The following table collects density of states near the Fermi level, mean nearest-neighbour distance and work function for 8 films that contain gallium. These are calculated values, obtained with PBE using VASP.

```
crystal         crystal structure                     film  DOS within 0.2 eV of the Fermi level (states/eV per atom)  mean nearest-neighbour distance (Å)  work function (eV)
LaAlGa(100)                     –  13 Å, Al at the surface                                                       0.96                                2.847               3.170
GaAu(100)                    Pnma                    6.2 Å                                                       0.36                                2.644               4.337
AlGaAu(111)                     –   7 Å, Al at the surface                                                       0.41                                2.624               4.201
GaSb(110)                  P4/mmm                    8.7 Å                                                       0.42                                2.856               4.413
GaW4S8(001)                 F-43m                    9.8 Å                                                       0.36                                2.335               4.604
Ti5Al9Ga6(100)                  –  10 Å, Ga at the surface                                                       0.72                                2.720               4.316
Lu2Ga3Tl3(111)                  –  10 Å, Tl at the surface                                                       0.46                                2.949               3.958
GaBP2(0001)                     –   13 Å, B at the surface                                                       0.45                                2.261               3.906
```

The work function and the density of states near the Fermi level tend to move in opposite directions: where the work function is larger, the density of states near the Fermi level is mostly lower. Ti5Al9Ga6(100) and GaBP2(0001) are one example that goes against this tendency. Ti5Al9Ga6(100) has the larger work function (4.316 eV against 3.906 eV), but its density of states near the Fermi level is higher: 0.72 states/eV per atom against 0.45 states/eV per atom.